What follows is a table of surface energy and mean nearest-neighbour distance for 8 films that contain lanthanum, all of it calculated with SevenNet-l3i5+D3(BJ) in SevenNet 0.13.0.

```
crystal          crystal structure    film  surface energy (J/m²)  mean nearest-neighbour distance (Å)
LaCuSeO(100)                P4/nmm   8.0 Å                  1.002                               2.3396
La2O3(0001)                  P-3m1   6.2 Å                  0.921                               2.4216
BaLa2HfO6(001)              P2_1/c   4.4 Å                  1.344                               2.1702
Ba2LaNbO6(010)                C2/m   6.1 Å                  1.039                               2.1364
LaYO3(11-20)                  P3m1   5.7 Å                  1.426                               2.2075
LaClO(100)                  P4/nmm   6.2 Å                  0.898                               2.5359
LaTaSiGeO8(100)              I-4m2   3.5 Å                  1.023                               1.7820
La2SO2(10-11)                P-3m1  12.4 Å                  0.812                               2.4893
```

Of all the crystals in the table, LaClO(100) has the largest mean nearest-neighbour distance, 2.5359 Å. The smallest mean nearest-neighbour distance, 1.7820 Å, belongs to LaTaSiGeO8(100). The surface energy and the mean nearest-neighbour distance largely move against each other: the higher the one, the smaller the other, as a rule. The tendency does not hold for LaYO3(11-20) compared with LaTaSiGeO8(100). Although the surface energy of LaYO3(11-20) is higher (1.426 J/m² against 1.023 J/m²), its mean nearest-neighbour distance, 2.2075 Å, is larger than the 1.7820 Å of LaTaSiGeO8(100).